### Films that contain silicon: mean nearest-neighbour distance, surface energy and density of states near the Fermi level

We report calculated mean nearest-neighbour distance, surface energy and density of states near the Fermi level for 10 films that contain silicon. Calculations used PBE in VASP 6.6.1.

| crystal | crystal structure | film | mean nearest-neighbour distance (Å) | surface energy (J/m²) | DOS within 0.2 eV of the Fermi level (states/eV per atom) |
|---|---|---|---|---|---|
| Ni2RuSi6(110) | Immm | 12.7 Å | 2.331 | 1.1 | 0.290 |
| NiPdSi(110) | half-Heusler | 5.9 Å | 2.346 | 1.2 | 0.334 |
| Mn2SiGe(100) | P2_1 | 9.3 Å | 2.372 | 1.5 | 0.646 |
| PdPtSi2(001) | P2_1/m | 6.1 Å | 2.437 | 1.5 | 0.623 |
| Ti2Si3Ge(100) | C2 | 6.4 Å | 2.556 | 1.7 | 0.658 |
| ZrSi(010) | Pnma | 5.7 Å | 2.553 | 1.8 | 0.421 |
| TiWSi4(110) | F222 | 4.1 Å | 2.561 | 1.9 | 0.604 |
| TiTaSi2(100) | Immm | 3.6 Å | 2.552 | 2.0 | 0.975 |
| ZrTa2Si6(001) | C222 | 20.1 Å | 2.605 | 2.3 | 0.385 |
| TaSi2(0001) | P6_422 | 6.6 Å | 2.607 | 2.3 | 0.884 |

Crystals with a higher surface energy tend to have a larger mean nearest-neighbour distance. Compared with Ti2Si3Ge(100), TiTaSi2(100) has a higher surface energy (2.0 J/m² against 1.7 J/m²), while its mean nearest-neighbour distance is smaller (2.552 Å against 2.556 Å). The largest mean nearest-neighbour distance is found for TaSi2(0001), the smallest mean nearest-neighbour distance for Ni2RuSi6(110).